Each row of the table below is one of 7 crystals that contain nitrogen. The columns give the mean nearest-neighbour distance, effective hole mass, density and formation energy, which we calculated with PBEsol in GPAW.

```
crystal           mean nearest-neighbour distance (Å)  hole mass (mₑ)  density (g/cm³)  formation energy (eV/atom)
CaTaNO2 (P4/mmm)                               2.1543           0.266              7.0                       -2.33
Zr3Si3N8 (R-3m)                                1.9716           0.625              5.2                       -1.10
Al2B4PN5 (C222)                                1.7041           0.651              3.3                       -0.79
ZnSiN2 (R3m)                                   1.7814           0.578              4.8                       -0.58
GeCN2O (Cc)                                    1.5055           1.914              4.4                       -0.26
SiGe4SnN8 (R3m)                                1.9053           0.728              6.4                       -0.16
Ge3Sn3N8 (C2)                                  1.8971           1.471              6.3                        0.08
```

The largest effective hole mass in the table belonged to GeCN2O, with 1.914 mₑ, and the smallest to CaTaNO2, with 0.266 mₑ. When we sorted the crystals by formation energy, the effective hole mass mostly rose along with it: where the formation energy was higher, the effective hole mass was usually larger too. The trend breaks for ZnSiN2 and Zr3Si3N8. Although the formation energy of ZnSiN2 is higher (-0.58 eV/atom, compared with -1.10 eV/atom for Zr3Si3N8), the effective hole mass of ZnSiN2 is smaller (0.578 mₑ, compared with 0.625 mₑ). Among the crystals, 3 contain germanium. Their mean effective hole mass was 1.371 mₑ, while the others had a mean effective hole mass of 0.530 mₑ.